This table collects calculated minimum optical phonon frequency, density and mean nearest-neighbour distance for 13 crystals of space group Pnma, obtained with SevenNet-l3i5 in SevenNet.

```
crystal,min. optical phonon at Γ (cm⁻¹),density (g/cm³),mean nearest-neighbour distance (Å)
ZrSO5,-45.15,2.9,1.61
VSeO5,-356.47,3.4,1.70
TiSi,156.75,4.2,2.48
HfSO5,-51.23,4.3,1.60
Al2SnO5,-78.42,4.3,1.82
YCrO3,95.42,5.5,2.07
CuAsO,26.84,5.8,1.90
In2SnO5,-73.43,6.0,2.04
CoSi,141.29,6.2,2.29
RuSi,98.90,7.7,2.44
NbReP,78.40,11.5,2.48
PtSi,-42.74,12.0,2.46
HfTaSi,68.41,12.1,2.65
```

As a tendency, the mean nearest-neighbour distance increases with the minimum optical phonon frequency, so crystals with a higher minimum optical phonon frequency mostly show a larger mean nearest-neighbour distance. An exception is CoSi, whose minimum optical phonon frequency of 141.29 cm⁻¹ is higher than that of HfTaSi (68.41 cm⁻¹), while its mean nearest-neighbour distance, 2.29 Å, is smaller than that of HfTaSi, 2.65 Å. Taking the 7 crystals that contain oxygen separately, their mean minimum optical phonon frequency is -68.92 cm⁻¹, compared with 83.50 cm⁻¹ for the remaining crystals. TiSi has the highest minimum optical phonon frequency in the table, 156.75 cm⁻¹, and VSeO5 has the lowest, -356.47 cm⁻¹. Imaginary phonon frequencies are given as negative values in the table. Their presence indicates that this form of the structure is not stable.